**Crystals that contain boron: volume per atom, density and formation energy**

Table 1 lists the volume per atom, density and formation energy of 7 crystals that contain boron, calculated at the AM05 level with VASP.

```json
[
  {"crystal": "W2B (Pbcn)", "volume per atom (Å³)": 12.766, "density (g/cm³)": 16.410, "formation energy (eV/atom)": -0.0961},
  {"crystal": "Ta3B2 (P4/mbm)", "volume per atom (Å³)": 12.351, "density (g/cm³)": 15.178, "formation energy (eV/atom)": -0.7318},
  {"crystal": "CoNiB2 (P4/mmm)", "volume per atom (Å³)": 7.552, "density (g/cm³)": 7.654, "formation energy (eV/atom)": -0.1249},
  {"crystal": "YPd2B2C (I4/mmm)", "volume per atom (Å³)": 12.356, "density (g/cm³)": 7.512, "formation energy (eV/atom)": -0.5256},
  {"crystal": "InBSb2 (R3m)", "volume per atom (Å³)": 25.715, "density (g/cm³)": 5.960, "formation energy (eV/atom)": 0.4423},
  {"crystal": "B4SbAs3 (P-43m)", "volume per atom (Å³)": 14.650, "density (g/cm³)": 5.522, "formation energy (eV/atom)": 0.1218},
  {"crystal": "Al2GaB3Sb6 (P3m1)", "volume per atom (Å³)": 23.208, "density (g/cm³)": 5.287, "formation energy (eV/atom)": 0.3313}
]
```

Of all entries, InBSb2 has the highest formation energy (0.4423 eV/atom) and Ta3B2 the lowest (−0.7318 eV/atom). Crystals with a higher formation energy tend to have a larger volume per atom as well. Exceptions do occur. CoNiB2 has a higher formation energy than Ta3B2 (−0.1249 eV/atom against −0.7318 eV/atom), yet its volume per atom is smaller (7.552 Å³ against 12.351 Å³). Averaged over the 3 crystals that contain antimony, the formation energy is 0.2985 eV/atom. The remaining ones average −0.3696 eV/atom.